### Results for films that contain palladium: surface energy and work function

The table lists the surface energy and work function of 10 films that contain palladium, calculated with r2SCAN in VASP.

| crystal | crystal structure | film | surface energy (J/m²) | work function (eV) |
|---|---|---|---|---|
| BaPdSiGe2(100) | I4mm | 4.5 Å | 0.75 | 3.535 |
| SrPd2P2(100) | I4/mmm | 6.3 Å | 0.96 | 3.713 |
| AlPd(110) | P2_13 | 3.4 Å | 1.75 | 4.491 |
| PdPtSi2(010) | P2_1/m | 5.3 Å | 1.51 | 4.770 |
| PdPtAs4(100) | P-1 | 4.2 Å | 0.87 | 4.803 |
| Pd8Mo(110) | I4/mmm | 5.8 Å | 1.58 | 4.824 |
| PdGe(010) | Pnma | 3.5 Å | 1.01 | 4.931 |
| AgAu3Pd2(100) | C2/m | 11.6 Å | 1.08 | 5.147 |
| PdP2(100) | C2/c | 8.8 Å | 1.11 | 5.206 |
| PdF2(001) | rutile | 5.2 Å | 0.64 | 5.456 |

Sorting by surface energy gives no consistent order in work function.